### Sheets that contain lead: mean nearest-neighbour distance, energy above the bulk and minimum direct gap

The table below gives the mean nearest-neighbour distance, energy above the bulk and minimum direct gap of 9 sheets that contain lead, calculated with LDA in SIESTA.

```
crystal,form,mean nearest-neighbour distance (Å),energy above the bulk (J/m²),minimum direct gap (eV)
PbSeO3,single layer,1.87,0.87,3.55
MgPbO2,single layer,2.08,0.27,3.38
Sn3PbO4,single layer,2.21,0.57,2.71
PbF4,single layer,2.05,0.49,2.50
PbI2,4 layers,3.20,0.17,2.14
SnPb2O3,2 layers,2.25,0.44,1.70
PbSe,2 layers,2.82,0.47,1.01
CdPbTe2,2 layers,2.84,0.34,0.87
PbBi2Te4,2 layers,3.11,0.38,0.57
```

Here minimum direct gap and mean nearest-neighbour distance tend to go in opposite directions: where the minimum direct gap is larger, the mean nearest-neighbour distance is mostly smaller. A counterexample is PbI2, which has a larger minimum direct gap than PbSe (2.14 eV against 1.01 eV) and still a mean nearest-neighbour distance that is larger (3.20 Å against 2.82 Å).